Films that contain nickel: work function and density of states near the Fermi level

This page lists the work function and density of states near the Fermi level of 14 films that contain nickel. I calculated all values with PBEsol in GPAW.

| crystal | crystal structure | film | work function (eV) | DOS within 0.2 eV of the Fermi level (states/eV per atom) |
|---|---|---|---|---|
| BeNi(110) | – | 11 Å, Be at the surface | 5.282 | 0.4 |
| NiS(11-20) | R3m | 18.8 Å | 5.244 | 0.4 |
| NiPt2Te2Se(100) | – | 8 Å, Se at the surface | 4.947 | 0.4 |
| CaNi2P2(100) | I4/mmm | 5.8 Å | 3.938 | 0.5 |
| TaNiB2(001) | – | 8 Å, Ni at the surface | 4.949 | 0.5 |
| Ni2TeS(11-20) | – | 8 Å, S at the surface | 5.181 | 0.7 |
| MnFeNiPd(110) | P4mm | 7.6 Å | 4.558 | 0.8 |
| FeNiF4(010) | Cmmm | 13.4 Å | 5.355 | 0.8 |
| Fe3Ni2(001) | – | 13 Å, Ni at the surface | 4.576 | 0.9 |
| Fe3Ni(110) | Fm-3m | 4.0 Å | 4.856 | 1.0 |
| Ni3Ge(111) | Cu3Au type | 8.1 Å | 4.993 | 1.3 |
| MnNi3(111) | Cu3Au type | 8.1 Å | 4.975 | 1.3 |
| NiPtW(010) | Imm2 | 3.8 Å | 5.336 | 1.4 |
| Ni2Pd(010) | Immm | 7.0 Å | 5.042 | 1.7 |

I looked for a link between work function and density of states near the Fermi level here and did not find a clear one. With almost equal work functions, 4.947 eV for NiPt2Te2Se(100) and 4.975 eV for MnNi3(111), the two still differ clearly in density of states near the Fermi level: 0.4 states/eV per atom against 1.3 states/eV per atom.